Computed formation energy and volume per atom for crystals of space group R3m

The following table gives calculated values for 14 crystals of space group R3m. The formation energy and volume per atom were computed with rVV10, and all runs were performed with the unnamed plane-wave code.

```
crystal      formation energy (eV/atom)  volume per atom (Å³)
MoSeS                           -0.7765                 19.81
In2B3As2N3                       0.1896                 13.54
CSO                             -0.6560                 20.20
InGeSbTe4                       -0.0367                 31.55
SnBiSbS4                        -0.4736                 25.89
Zn3GeO4                         -1.3875                 12.90
Sc2GeTe2S2                      -1.0745                 26.28
GeSn4C3                          0.7494                 19.77
BaSnTeSe2                       -0.7769                 32.39
ZnAl2P2I2                       -0.3618                 27.51
SnBiSbTe4                       -0.2130                 34.77
SnBiSbSe4                       -0.3645                 28.91
Hf3Si4Ge4C3                      0.2169                 17.43
MgSiTe3                         -0.1525                 28.45
```

Within this set of crystals, the volume per atom gives no reliable indication of the formation energy. The formation energy ranges from -1.3875 eV/atom for Zn3GeO4 to 0.7494 eV/atom for GeSn4C3. An almost identical volume per atom, 19.81 Å³ for MoSeS and 19.77 Å³ for GeSn4C3, does not lead to a similar formation energy. The values are -0.7765 eV/atom and 0.7494 eV/atom.

It should be stated that calculations of this kind do not establish whether all of these crystals can be made, and some of them exist only on paper.